**Results for films that contain platinum: mean nearest-neighbour distance and net spin moment per atom**

Listed below are the mean nearest-neighbour distance and net spin moment per atom of 10 films that contain platinum. All values were calculated at the PBE level, with VASP used throughout.

| crystal | crystal structure | film | mean nearest-neighbour distance (Å) | net moment per atom (μB) |
|---|---|---|---|---|
| FeNiPt2(110) | P4/mmm | 3.8 Å | 2.552 | 1.2 |
| MnFeCoPt(110) | P4mm | 4.1 Å | 2.441 | 2.3 |
| CoNiPt(001) | P2/m | 19.2 Å | 2.539 | 1.0 |
| NiPt(10-10) | R-3m | 3.9 Å | 2.504 | 0.6 |
| CoNiPt2(110) | Pmmm | 4.4 Å | 2.565 | 0.9 |
| FeNiPt(100) | Imm2 | 6.7 Å | 2.500 | 1.4 |
| Ni3Pt(001) | C2/c | 3.7 Å | 2.438 | 0.7 |
| CoNi3Pt2(100) | C2/m | 12.8 Å | 2.538 | 0.8 |
| Fe3Ni2Pt(100) | Cmmm | 5.5 Å | 2.497 | 1.8 |
| Al2CoPtRu2(110) | P4mm | 6.2 Å | 2.499 | 0.5 |

No clear relation between the mean nearest-neighbour distance and the net spin moment per atom is apparent in this table. The largest mean nearest-neighbour distance in the table is found for CoNiPt2(110) (2.565 Å), and the smallest for Ni3Pt(001) (2.438 Å). Although FeNiPt(100) and Al2CoPtRu2(110) have almost equal mean nearest-neighbour distances (2.500 Å and 2.499 Å), a clear difference in the net spin moment per atom is found, with 1.4 μB against 0.5 μB.